Computed volume per atom and density of crystals of space group P6/mmm

The table below covers 9 crystals of space group P6/mmm. Its columns give the volume per atom and density. None of these values was measured. They come from RPBE calculations in the unnamed code. The column for mean atomic mass needs no calculation. The formula gives it directly.

| crystal | volume per atom (Å³) | mean atomic mass (u) | density (g/cm³) |
|---|---|---|---|
| Ta | 19.0 | 181 | 15.8 |
| In | 29.3 | 115 | 6.5 |
| Ru | 14.3 | 101 | 11.7 |
| Ga | 20.1 | 70 | 5.8 |
| Zn | 16.4 | 65 | 6.6 |
| Co | 11.4 | 59 | 8.6 |
| Mn | 11.0 | 55 | 8.3 |
| Sc | 25.6 | 45 | 2.9 |
| Ca | 45.0 | 40 | 1.5 |

In most cases a higher density goes with a smaller volume per atom. Compare Ta with Mn. The density is 15.8 g/cm³ for Ta and 8.3 g/cm³ for Mn. By the tendency, you would expect the opposite of what we find: the volume per atom of Ta is larger, 19.0 Å³ against 11.0 Å³. The atoms of Ta are heavier on average than those of Mn: 181 u against 55 u. That is enough to make Ta the denser crystal, even with its larger volume per atom. Density is just mean atomic mass divided by volume per atom. Ta has the highest density in the table, at 15.8 g/cm³. Ca has the lowest density, at 1.5 g/cm³. The method RPBE usually gives volumes slightly larger than measured, so its densities come out slightly too low.